Calculated density and lattice parameter a of crystals of space group P3m1 that contain antimony

The table lists the density and lattice parameter a of 16 crystals of space group P3m1 that contain antimony, calculated with SevenNet-0+D3(BJ) in SevenNet 0.13.0. Unlike the other columns, the mean atomic mass is fixed by the formula alone.

| crystal | density (g/cm³) | mean atomic mass (u) | a (Å) |
|---|---|---|---|
| LiSbO2 | 4.65 | 40.17 | 3.8761 |
| B2SbAs | 5.75 | 54.58 | 3.5143 |
| Al3SbAs2 | 3.94 | 58.76 | 4.0940 |
| AlGaSbAs | 4.75 | 73.35 | 4.1505 |
| AlGa2InSbAs3 | 5.10 | 78.47 | 4.1392 |
| AlGa3Sb2As2 | 5.12 | 78.69 | 4.1320 |
| Ga3SbAs2 | 5.41 | 80.13 | 4.1038 |
| Al2GaSb3 | 4.65 | 81.49 | 4.3502 |
| GaAlSb2 | 4.86 | 85.06 | 4.3406 |
| AlGa2Sb3 | 5.08 | 88.62 | 4.3433 |
| AlGa5Sb6 | 5.31 | 92.18 | 4.3317 |
| AlGa3In2Sb6 | 5.37 | 99.70 | 4.4193 |
| Sb2TeSe | 6.38 | 112.52 | 4.1864 |
| Bi5SbSe6 | 7.83 | 136.71 | 4.1732 |
| Bi5SbTe5Se4 | 7.61 | 141.37 | 4.2417 |
| Bi5SbTe6 | 8.05 | 161.02 | 4.3845 |

The lattice parameter a and the mean atomic mass tend to rise together. Where the lattice parameter a is larger, the mean atomic mass is mostly higher. The tendency does not hold for Al2GaSb3 and Bi5SbSe6. Although Al2GaSb3 has the larger lattice parameter a, 4.3502 Å against 4.1732 Å, its mean atomic mass of 81.49 u is lower than the 136.71 u of Bi5SbSe6. The 6 crystals that contain arsenic have a mean lattice parameter a of 4.0223 Å. The others average 4.2647 Å.